The table lists band gap, electron affinity and ionisation energy for 9 films with (11-20) faces, calculated with MS2 in VASP 6.6.1. The crystal structures had been relaxed with r2SCAN before these calculations.

| crystal | crystal structure | film | band gap (eV) | electron affinity (eV) | ionisation energy (eV) |
|---|---|---|---|---|---|
| MgPbSeS(11-20) | P-6m2 | 9.9 Å | 1.234 | 4.0 | 5.24 |
| Pb2SeS(11-20) | R-3m | 4.3 Å | 1.800 | 3.1 | 4.90 |
| AlBPN(11-20) | P3m1 | 11.1 Å | 1.889 | 3.2 | 5.14 |
| SiSn(11-20) | wurtzite | 8.5 Å, H-capped | 1.891 | 3.1 | 5.03 |
| AlInAs2(11-20) | P3m1 | 4.1 Å | 2.062 | 3.6 | 5.68 |
| MgCdSeS(11-20) | P3m1 | 10.4 Å | 2.357 | 3.7 | 6.04 |
| MgZnTe2(11-20) | R3m | 8.8 Å | 2.440 | 3.3 | 5.70 |
| Cd2SeS(11-20) | P3m1 | 4.2 Å | 2.542 | 3.6 | 6.19 |
| KBrO3(11-20) | R3m | 11.9 Å | 4.409 | 2.3 | 6.69 |

KBrO3(11-20) tops the table in ionisation energy with 6.69 eV, while Pb2SeS(11-20) comes last with 4.90 eV. Crystals with a higher ionisation energy mostly have a larger band gap as well. MgPbSeS(11-20) and SiSn(11-20) go against this. The ionisation energy is 5.24 eV for MgPbSeS(11-20) and 5.03 eV for SiSn(11-20), while the band gap is 1.234 eV for MgPbSeS(11-20) and 1.891 eV for SiSn(11-20), so MgPbSeS(11-20) has the smaller band gap despite its higher ionisation energy.